**Calculated formation energy, density and mean nearest-neighbour distance, crystals that contain selenium**

The following table holds formation energy, density and mean nearest-neighbour distance of 20 crystals that contain selenium, as computed with PBE+D3(BJ) in Quantum ESPRESSO. Unlike the other columns, the mean atomic mass is read off the formula rather than computed.

| crystal | structure | mean atomic mass (u) | formation energy (eV/atom) | density (g/cm³) | mean nearest-neighbour distance (Å) |
|---|---|---|---|---|---|
| GaIn2Se3 | C2/m | 89.4 | −0.471 | 5.97 | 2.5950 |
| GaInSeS | P-6m2 | 73.9 | −0.552 | 4.91 | 2.5082 |
| ZnHgTeSe | R3m | 118.1 | −0.242 | 6.84 | 2.5988 |
| LiSe2ClO2 | Imm2 | 38.7 | 0.224 | 2.93 | 1.8366 |
| GaSe | P-6m2 | 74.3 | −0.560 | 5.04 | 2.4623 |
| La2SeS2 | P-3m1 | 84.2 | −1.677 | 3.78 | 2.7445 |
| CuSbSe2 | Pnma | 85.8 | −0.169 | 6.20 | 2.4463 |
| Ga2SeS2 | P-3m1 | 56.5 | −0.447 | 4.17 | 2.3191 |
| CuSbSe2 | P2_1/m | 85.8 | −0.127 | 6.31 | 2.5368 |
| Bi2Sb2Se5S | C2/m | 108.8 | −0.346 | 6.76 | 2.8309 |
| Sb2Te2Se | R3m | 115.5 | −0.163 | 6.49 | 2.9545 |
| Hg3SeS2 | C2 | 124.1 | −0.207 | 8.38 | 2.4285 |
| Ga4Te2SeS | P3m1 | 80.6 | −0.424 | 5.07 | 2.4958 |
| BiSeCl | Pnma | 107.8 | −0.724 | 6.54 | 2.8386 |
| InSbSe3 | R3m | 94.7 | −0.391 | 6.12 | 2.7692 |
| As2Se3 | P2_1/c | 77.4 | −0.085 | 5.34 | 2.4422 |
| Sb6Te5Se | P3m1 | 120.6 | −0.132 | 6.60 | 3.0000 |
| Bi4TeSe5 | C2/m | 135.8 | −0.347 | 7.78 | 2.9197 |
| Bi2Te2Se | R-3m | 150.4 | −0.304 | 7.92 | 3.0558 |
| CuSe | Cmcm | 71.3 | −0.062 | 6.18 | 2.3460 |

The table shows the mean atomic mass mostly following the mean nearest-neighbour distance: larger mean nearest-neighbour distance, higher mean atomic mass. La2SeS2 and Hg3SeS2 do not fit the tendency. With the larger mean nearest-neighbour distance (2.7445 Å against 2.4285 Å), La2SeS2 still has the lower mean atomic mass (84.2 u against 124.1 u). GaSe matches Hg3SeS2 closely in mean nearest-neighbour distance (2.4623 Å against 2.4285 Å) but not in mean atomic mass, where it has 74.3 u against 124.1 u. Bi2Te2Se has the largest mean nearest-neighbour distance in the table, at 3.0558 Å, and LiSe2ClO2 the smallest, at 1.8366 Å.